# Computed maximum atomic spin moments of crystals that contain manganese

Calculations with SCAN in VASP 6.6.1 were carried out for 14 crystals that contain manganese. The table lists the resulting maximum atomic spin moments. All calculations used structures previously relaxed at the PBEsol level. The mean atomic mass was not a result of the calculations. It followed from the chemical formula.

```
crystal      structure  max. spin moment of an atom (μB)  mean atomic mass (u)
MnO2              Pnnm                              2.59                    29
Mn2SiTeO7           Cm                              3.74                    34
TaNbMnO6        P4_2nm                              4.42                    47
MnWO4             P2/c                              4.43                    50
MnFe2             Fmmm                              2.40                    56
MnFe2Ni5          Cmmm                              3.38                    58
MnCo2             Fmmm                              2.80                    58
MnFe3Co2Ni6         Pm                              3.52                    58
Mn2TeO            R-3m                              4.10                    63
MnSe         NiAs type                              4.19                    67
MnCuSb           I-4m2                              4.15                    80
MnTe         NiAs type                              4.08                    91
Mn2NiHg3        P4/mmm                              4.08                   128
MnFePt6         P4/mmm                              4.05                   160
```

The data showed no consistent trend between the maximum atomic spin moment and the mean atomic mass.